The table lists electron affinity, minimum direct gap and ionisation energy for 6 films that contain bromine. All values were calculated with WC in SIESTA 5.4.2. The geometry was not relaxed here. That step used PBEsol beforehand.

| crystal | crystal structure | film | electron affinity (eV) | minimum direct gap (eV) | ionisation energy (eV) |
|---|---|---|---|---|---|
| SiGe2Br(001) | – | 10 Å, H-capped, Br at the surface | 4.44 | 0.67 | 5.109 |
| CdSbS2Br(010) | C2/m | 7.8 Å | 4.24 | 1.84 | 6.081 |
| GaAgAsBr(010) | Cc | 4.2 Å | 3.38 | 2.23 | 5.610 |
| Na3LiAgBr2Cl3(100) | Imm2 | 7.9 Å | 2.73 | 2.74 | 5.298 |
| Mg3Br4F2(100) | I4/mmm | 15.4 Å | 3.58 | 3.63 | 7.212 |
| CsSrBr3(001) | Pnma | 4.0 Å | 1.40 | 4.31 | 5.705 |

Crystals with a larger minimum direct gap mostly have a smaller electron affinity. The trend is not strict. Mg3Br4F2(100) goes against this. Its minimum direct gap is larger than that of GaAgAsBr(010), 3.63 eV against 2.23 eV. Yet its electron affinity is larger: 3.58 eV against 3.38 eV.